## Calculated maximum atomic spin moment and formation energy of crystals that contain selenium

The maximum atomic spin moment and formation energy in this table belong to 8 crystals that contain selenium and result from calculations with PBEsol in VASP 6.6.1. The column with the mean atomic mass follows from the formula and does not depend on the calculations.

| crystal | structure | max. spin moment of an atom (μB) | formation energy (eV/atom) | mean atomic mass (u) |
|---|---|---|---|---|
| HfVSe4 | P2_1/c | 1.261 | -0.85 | 91 |
| MnPtTeSe | Pma2 | 3.364 | -0.11 | 114 |
| Na2CeYSe4 | C2/m | 0.921 | -1.63 | 74 |
| CoAg2GeSe4 | Pmn2_1 | 1.904 | -0.09 | 83 |
| FeHSe2 | P2_1/m | 0.591 | -0.10 | 54 |
| FeCu2Se2S | P3m1 | 2.606 | -0.13 | 62 |
| Mn2PbTe2Se | Imm2 | 4.253 | -0.02 | 109 |
| Ba2TiMnSe6 | P-3m1 | 2.679 | -1.32 | 85 |

Of all entries, Mn2PbTe2Se shows the largest maximum atomic spin moment (4.253 μB) and FeHSe2 the smallest (0.591 μB). You can see a tendency for the maximum atomic spin moment to be larger where the mean atomic mass is higher. Compare HfVSe4 and FeCu2Se2S: the mean atomic mass is 91 u for HfVSe4 and 62 u for FeCu2Se2S, while the maximum atomic spin moment is 1.261 μB and 2.606 μB. So HfVSe4 has the higher mean atomic mass but a smaller maximum atomic spin moment. Split the table into the 3 crystals that contain manganese and the rest. The mean maximum atomic spin moment is 3.432 μB in the first group and 1.457 μB in the second.

Keep in mind that the calculations say nothing about whether each crystal can actually be made, and some exist only on paper.